A table of crystals of space group Fm-3m with their maximum zone-centre phonon frequency without LO shift, Debye temperature and effective electron mass

For 10 crystals of space group Fm-3m, the maximum zone-centre phonon frequency without LO shift, Debye temperature and effective electron mass were calculated with r2SCAN, using the unnamed code, and are collected in the table that follows.

\begin{tabular}{lrrr}
\hline
crystal & max. phonon at Γ, no LO shift (cm⁻¹) & elastic Debye temperature (K) & electron mass (mₑ) \\
\hline
Ca2SiGeO6 & 918.58 & 873 & 0.32 \\
Ca2MgTeO6 & 853.54 & 648 & 0.41 \\
Sr2HfGeO6 & 850.20 & 575 & 0.89 \\
KLaTi2O6 & 842.95 & 691 & 0.60 \\
K2TaBiO6 & 839.34 & 547 & 0.27 \\
TaAlPb2O6 & 832.82 & 461 & 0.28 \\
Ba2MgTeO6 & 717.95 & 489 & 0.37 \\
Zn6SnO8 & 608.13 & 469 & 0.23 \\
Rb2SnCl6 & 308.38 & 169 & 0.53 \\
Cs2GePbI6 & 123.93 & 133 & 0.15 \\
\hline
\end{tabular}

- In most cases, the crystals whose Debye temperature is higher are also those whose maximum zone-centre phonon frequency without LO shift is higher.
- One exception is KLaTi2O6. Its Debye temperature of 691 K exceeds the 648 K of Ca2MgTeO6, while its maximum zone-centre phonon frequency without LO shift, at 842.95 cm⁻¹, is lower than that of Ca2MgTeO6, at 853.54 cm⁻¹.
- The Debye temperature ranges from 133 K for Cs2GePbI6 to 873 K for Ca2SiGeO6.